The density of states near the Fermi level and work function of 12 films with (001) faces were obtained from PBEsol calculations run in Quantum ESPRESSO, and the results are tabulated here. The crystal structures had been relaxed with PBE before these calculations.

| crystal | crystal structure | film | DOS within 0.2 eV of the Fermi level (states/eV per atom) | work function (eV) |
|---|---|---|---|---|
| Al2Pd3Ge(001) | – | 7 Å, Ge at the surface | 0.332 | 4.530 |
| NiGe(001) | Pnma | 8.8 Å | 0.507 | 4.570 |
| TaB(001) | rock salt | 13.8 Å | 0.175 | 4.963 |
| NiSi(001) | Pnma | 5.6 Å | 0.648 | 4.405 |
| NbC(001) | rock salt | 13.4 Å | 0.339 | 3.828 |
| PdSi(001) | Pnma | 15.4 Å | 0.385 | 4.698 |
| Mn3P2Te(001) | – | 9 Å, Te at the surface | 0.638 | 4.354 |
| Al2CuAgPt(001) | – | 9 Å, Pt at the surface | 0.410 | 4.700 |
| RhO2(001) | rutile | 7.8 Å | 0.897 | 5.520 |
| Al2Pd3Pt(001) | – | 7 Å, Pt at the surface | 0.431 | 5.010 |
| PdSe2(001) | Pa-3 | 6.3 Å | 0.246 | 5.185 |
| Mo(001) | bcc | 9.5 Å | 0.984 | 3.943 |

The density of states near the Fermi level ranged from 0.175 states/eV per atom for TaB(001) to 0.984 states/eV per atom for Mo(001). The work function and the density of states near the Fermi level appeared unrelated across the table. Averaged over the 4 crystals that contain palladium, the density of states near the Fermi level was 0.349 states/eV per atom. For the rest it was 0.575 states/eV per atom.